# Calculated elastic constant C11, lattice parameter c and maximum zone-centre phonon frequency without LO shift for crystals of space group P4/mmm that contain ruthenium

This entry lists 8 crystals of space group P4/mmm that contain ruthenium together with their elastic constant C11, lattice parameter c and maximum zone-centre phonon frequency without LO shift, which I obtained from PBE calculations in the unnamed plane-wave code.

```
crystal    C11 (GPa)  c (Å)  max. phonon at Γ, no LO shift (cm⁻¹)
TaNbRu2          397   6.87                                   199
TaAlRu2          396   6.09                                   352
NbRuPb2O6        295   8.02                                   692
CoRuSi4          230   5.91                                   370
Ti2MnRu          352   6.08                                   336
Fe2NiRu          202   5.58                                   240
Al2NiRu          282   5.72                                   373
Al2CoRu          302   5.85                                   376
```

- Of all entries, TaNbRu2 comes out with the highest elastic constant C11 (397 GPa), while Fe2NiRu has the lowest (202 GPa).
- Where the elastic constant C11 is higher, the lattice parameter c tends to be larger too, with some exceptions.
- Compare TaAlRu2 with NbRuPb2O6: the first has the higher elastic constant C11 (396 GPa against 295 GPa) and still the smaller lattice parameter c (6.09 Å against 8.02 Å).